For this part of the report we calculated the maximum zone-centre phonon frequency without LO shift, volume per atom, band gap and minimum optical phonon frequency of 9 crystals of three elements using LDA in Quantum ESPRESSO 7.5, and the results are collected in the table.

```
crystal	max. phonon at Γ, no LO shift (cm⁻¹)	volume per atom (Å³)	band gap (eV)	min. optical phonon at Γ (cm⁻¹)
CaTiO3 (cubic perovskite)	619.5	11.0	1.909	-145.4
MnCo2Si (Heusler)	331.4	10.4	0.000	270.8
Na3PS4 (P-42_1c)	556.1	19.7	1.960	28.6
CrCo2Si (Heusler)	328.5	10.5	0.000	253.7
AlB2N3 (P6_3mc)	1256.5	7.2	3.584	122.7
Ag3AuS2 (R32)	350.6	21.8	0.900	41.7
ZrMoN2 (P-6m2)	566.1	10.5	0.000	141.2
NbRuSb (half-Heusler)	237.9	18.8	0.294	191.8
YAlN2 (P-6m2)	670.2	13.5	0.553	-362.2
```

Crystals with a larger band gap mostly have a lower minimum optical phonon frequency. One case that goes against this is AlB2N3 compared with YAlN2. With a band gap of 3.584 eV against 0.553 eV, AlB2N3 has the larger band gap, but its minimum optical phonon frequency of 122.7 cm⁻¹ is higher than the -362.2 cm⁻¹ of YAlN2.

In the phonon table, a negative frequency stands for an imaginary one, which means the structure is not stable in this form.